We calculate densities of states near the Fermi level for 13 crystals that contain germanium with PBE, running SIESTA 5.4.2, and list the results below. Before these calculations, another method, PBEsol, relaxes the crystal structures. Unlike the other columns, the mean atomic mass is read off the formula rather than computed.

| crystal | DOS within 0.2 eV of the Fermi level (states/eV per atom) | mean atomic mass (u) |
|---|---|---|
| Ta3Ge (Cu3Au type) | 0.9 | 153.9 |
| ZrPtGe2 (Pmc2_1) | 0.5 | 107.9 |
| Ta3Si2Ge4 (C222) | 0.4 | 98.8 |
| CoAuSiGe (Pmn2_1) | 0.4 | 89.2 |
| HfNiSiGe (Pmn2_1) | 0.3 | 84.5 |
| TiPdGe2 (Pmn2_1) | 0.3 | 74.9 |
| LiPd2Ge (Heusler) | 0.4 | 73.1 |
| VGaGe2 (P3m1) | 0.7 | 66.5 |
| NbGaGeC (P3m1) | 0.4 | 61.8 |
| GeSn2O3 (P-6m2) | 0.1 | 59.7 |
| Co4SiGe (P-6m2) | 1.0 | 56.1 |
| Ti3Co3SiGe2 (P-6) | 0.8 | 54.9 |
| CrAl2FeGe2 (P-4m2) | 0.4 | 51.2 |

The density of states near the Fermi level and the mean atomic mass vary here without any clear connection.